**A comparison of minimum optical phonon frequency, maximum zone-centre phonon frequency without LO shift, Fermi velocity and lattice parameter a in crystals of space group Pmmm**

The table below lists the minimum optical phonon frequency, maximum zone-centre phonon frequency without LO shift, Fermi velocity and lattice parameter a of 8 crystals of space group Pmmm, calculated with PBE in GPAW.

```
crystal	min. optical phonon at Γ (cm⁻¹)	max. phonon at Γ, no LO shift (cm⁻¹)	mean Fermi velocity (×10⁵ m/s)	a (Å)
TaNbW2	138.6	246.9	6.509	3.230
Ti2AlCu	153.1	332.0	2.999	2.910
TaW2Mo	138.9	246.8	7.400	3.204
ScNbH2	145.7	1419.3	3.196	3.062
Fe2NiPt	115.7	251.8	4.151	2.651
TiAlCoMo	115.2	391.2	2.938	3.210
Ti2AlGa	143.6	309.3	3.274	2.825
TiTaW2	122.3	276.8	4.538	3.200
```

For most pairs of crystals in the table, the one with the higher Fermi velocity has the lower maximum zone-centre phonon frequency without LO shift. ScNbH2 and Ti2AlCu go against this tendency. ScNbH2 has the higher Fermi velocity of the two (3.196 ×10⁵ m/s against 2.999 ×10⁵ m/s). Yet its maximum zone-centre phonon frequency without LO shift is higher: 1419.3 cm⁻¹ against 332.0 cm⁻¹. The highest Fermi velocity in the table belongs to TaW2Mo, with 7.400 ×10⁵ m/s. At the other end of the range lies TiAlCoMo, with 2.938 ×10⁵ m/s.